In the table I have put together the density of states near the Fermi level, maximum atomic spin moment, work function and surface energy of 11 films that contain arsenic. I calculated every value myself in SIESTA 5.4.2 at the PBEsol level.

```json
[
  {"crystal": "BaCr2As2(101)", "crystal structure": "I4/mmm", "film": "11.4 Å", "DOS within 0.2 eV of the Fermi level (states/eV per atom)": 0.715, "max. spin moment of an atom (μB)": 3.346, "work function (eV)": 3.82, "surface energy (J/m²)": 1.127},
  {"crystal": "MnAs(100)", "crystal structure": "Pnma", "film": "10.8 Å", "DOS within 0.2 eV of the Fermi level (states/eV per atom)": 0.524, "max. spin moment of an atom (μB)": 3.393, "work function (eV)": 4.77, "surface energy (J/m²)": 1.976},
  {"crystal": "SrMnCuAs2(100)", "crystal structure": "I-4m2", "film": "8.1 Å", "DOS within 0.2 eV of the Fermi level (states/eV per atom)": 0.300, "max. spin moment of an atom (μB)": 3.994, "work function (eV)": 3.85, "surface energy (J/m²)": 1.162},
  {"crystal": "MnPtAs(110)", "crystal structure": "half-Heusler", "film": "6.3 Å", "DOS within 0.2 eV of the Fermi level (states/eV per atom)": 0.377, "max. spin moment of an atom (μB)": 4.182, "work function (eV)": 4.56, "surface energy (J/m²)": 1.383},
  {"crystal": "CaCoNiAs2(100)", "crystal structure": "I-4m2", "film": "4.0 Å", "DOS within 0.2 eV of the Fermi level (states/eV per atom)": 0.628, "max. spin moment of an atom (μB)": 0.001, "work function (eV)": 4.57, "surface energy (J/m²)": 1.144},
  {"crystal": "KFe2As2(101)", "crystal structure": "I4/mmm", "film": "3.6 Å", "DOS within 0.2 eV of the Fermi level (states/eV per atom)": 0.618, "max. spin moment of an atom (μB)": 2.216, "work function (eV)": 4.14, "surface energy (J/m²)": 1.076},
  {"crystal": "CaCo2As2(101)", "crystal structure": "I4/mmm", "film": "3.7 Å", "DOS within 0.2 eV of the Fermi level (states/eV per atom)": 0.717, "max. spin moment of an atom (μB)": 0.000, "work function (eV)": 4.48, "surface energy (J/m²)": 1.306},
  {"crystal": "Na2CdFeAs2(001)", "crystal structure": "P-4m2", "film": "14.4 Å", "DOS within 0.2 eV of the Fermi level (states/eV per atom)": 0.701, "max. spin moment of an atom (μB)": 3.136, "work function (eV)": 1.82, "surface energy (J/m²)": 0.290},
  {"crystal": "RbFe2As2(101)", "crystal structure": "I4/mmm", "film": "3.6 Å", "DOS within 0.2 eV of the Fermi level (states/eV per atom)": 0.631, "max. spin moment of an atom (μB)": 2.240, "work function (eV)": 3.97, "surface energy (J/m²)": 1.021},
  {"crystal": "NbMnAs2(11-20)", "crystal structure": "P-3m1", "film": "3.4 Å", "DOS within 0.2 eV of the Fermi level (states/eV per atom)": 0.500, "max. spin moment of an atom (μB)": 3.419, "work function (eV)": 4.98, "surface energy (J/m²)": 1.157},
  {"crystal": "SrCo2As2(101)", "crystal structure": "I4/mmm", "film": "11.1 Å", "DOS within 0.2 eV of the Fermi level (states/eV per atom)": 0.751, "max. spin moment of an atom (μB)": 0.001, "work function (eV)": 4.12, "surface energy (J/m²)": 1.208}
]
```

As far as I can see, the density of states near the Fermi level tends to be lower where the maximum atomic spin moment is larger, with some exceptions. An example that breaks the pattern is BaCr2As2(101) compared with CaCoNiAs2(100). Its maximum atomic spin moment (3.346 μB) is larger than that of CaCoNiAs2(100) (0.001 μB), and still its density of states near the Fermi level (0.715 states/eV per atom) is higher than the 0.628 states/eV per atom of CaCoNiAs2(100).

I found the largest maximum atomic spin moment for MnPtAs(110), at 4.182 μB, while the smallest belongs to CaCo2As2(101), at 0.000 μB. Although the maximum atomic spin moment of BaCr2As2(101) (3.346 μB) hardly differs from that of MnAs(100) (3.393 μB), the density of states near the Fermi level is 0.715 states/eV per atom in one case and 0.524 states/eV per atom in the other. I split the table into the 3 crystals that contain cobalt and the rest. The first group has a mean maximum atomic spin moment of 0.001 μB, the second one of 3.241 μB.